For 17 crystals that contain tungsten, the formation energies were calculated with PBEsol using VASP, and the results are collected in the following table. The mean atomic mass is derived from the composition given by the formula, not from any calculation.

| crystal | structure | formation energy (eV/atom) | mean atomic mass (u) |
|---|---|---|---|
| CrWMoTeO12 | P4 | -1.60 | 40.7 |
| CrW3O12 | Pmm2 | -2.01 | 49.7 |
| ReW3O12 | Amm2 | -2.06 | 58.1 |
| WMo2N3 | P-3m1 | -0.56 | 69.6 |
| TaWO4 | Pmmm | -2.30 | 71.5 |
| NbVW2Si5 | Cm | -0.35 | 72.4 |
| W2Mo3N5 | P-6m2 | -0.45 | 72.6 |
| PtWO4 | Cmmm | -1.34 | 73.8 |
| Ta2Nb3WC6 | C2/m | -0.52 | 74.7 |
| Ti2W2Si3Ge | Pm | -0.31 | 77.5 |
| NbCo4W | P-6m2 | -0.12 | 85.4 |
| TaW2Si3Ge3 | Cm | -0.27 | 94.5 |
| Hf3TaWC5 | Imm2 | -0.75 | 96.0 |
| Ta5WN6 | Cm | -1.15 | 97.7 |
| WC | P3m1 | 0.54 | 97.9 |
| AgW3 | P2/m | 0.46 | 164.8 |
| Pt3W | I4/mmm | -0.27 | 192.3 |

A higher mean atomic mass usually goes together with a higher formation energy in this table. A case that does not fit is that of Ta5WN6 and NbVW2Si5. The mean atomic mass is 97.7 u for Ta5WN6 and 72.4 u for NbVW2Si5, and the formation energy is -1.15 eV/atom and -0.35 eV/atom, so the crystal with the higher mean atomic mass here has the lower formation energy. The 5 crystals that contain oxygen have a mean formation energy of -1.86 eV/atom, compared with -0.31 eV/atom for the others.